### Point defects in crystals that contain gallium: gap between filled and empty levels and defect formation energy

The table lists the gap between filled and empty levels and defect formation energy of 9 point defects in crystals that contain gallium. All values were calculated with PBE in Quantum ESPRESSO 7.5.

```
crystal     crystal structure                                             defect  gap between filled and empty levels (eV)  defect formation energy (eV)
Ga4As3P                 I-42m  Ga-on-As antisite (site 1 of 2), cell of 32 atoms                                      0.00                          1.79
LiMg6GaO8              P4/mmm         O vacancy (next to 6 Mg), cell of 31 atoms                                      0.86                          6.63
Ga4InP5                  Imm2  In-on-Ga antisite (site 2 of 2), cell of 30 atoms                                      1.20                          0.49
GaIn5N6                  P3m1                  In interstitial, cell of 37 atoms                                      0.00                          4.04
Sc2GaN3                  Immm                Ga-on-Sc antisite, cell of 30 atoms                                      1.14                          3.89
Al2Ga3P5                  R3m         Ga vacancy (site 1 of 3), cell of 29 atoms                                      0.00                          4.33
Ga4In3As7                 R3m  Ga-on-In antisite (site 2 of 3), cell of 42 atoms                                      0.00                         -0.32
AlGa3O6                    R3                Ga-on-Al antisite, cell of 40 atoms                                      2.96                          2.97
Al3Ga2InN6                 Cm  In-on-Ga antisite (site 2 of 2), cell of 36 atoms                                      1.94                          1.29
```

No consistent relation between the defect formation energy and the gap between filled and empty levels appears in this set. Of the crystals listed, 3 contain aluminium. Mean gap between filled and empty levels: 1.63 eV. Mean for the remainder: 0.53 eV. Each defect is neutral. Its energy assumes atoms are exchanged with the pure elements.